I calculated the maximum gap near the Fermi level and change in volume per atom of 8 point defects in crystals that contain magnesium with r2SCAN. The program used was the unnamed code. The results are collected in the table.

| crystal | crystal structure | defect | max. gap near the Fermi level (eV) | change in volume (%) |
|---|---|---|---|---|
| MgAl2O4 | spinel | P-doped, cell of 56 atoms | 3.34 | 2.7 |
| MgSiN2 | Pna2_1 | F-doped, cell of 32 atoms | 3.26 | 1.4 |
| Mg2SiO4 | P-3m1 | Bi-doped, cell of 42 atoms | 3.10 | 3.8 |
| MgZnO2 | Pmc2_1 | 25% Ga | 2.27 | 1.9 |
| MgZn2Te3 | Imm2 | In-doped, cell of 30 atoms | 1.67 | 2.7 |
| MgHgTeSe | R3m | Sb-doped, cell of 28 atoms | 0.77 | 1.1 |
| Li2MgMn3O8 | R-3m | Fe-doped, cell of 28 atoms | 0.74 | 0.4 |
| MgAg2SnTe4 | I-42m | Zn-doped, cell of 40 atoms | 0.31 | -0.9 |

The largest change in volume per atom in the table belongs to Bi-doped Mg2SiO4 (3.8 %). The smallest change in volume per atom belongs to Zn-doped MgAg2SnTe4 (-0.9 %). In most cases, a larger maximum gap near the Fermi level goes with a larger change in volume per atom. One exception can be seen when F-doped MgSiN2 is compared with In-doped MgZn2Te3. F-doped MgSiN2 has the larger maximum gap near the Fermi level, 3.26 eV against 1.67 eV. But its change in volume per atom is smaller, 1.4 % against 2.7 %.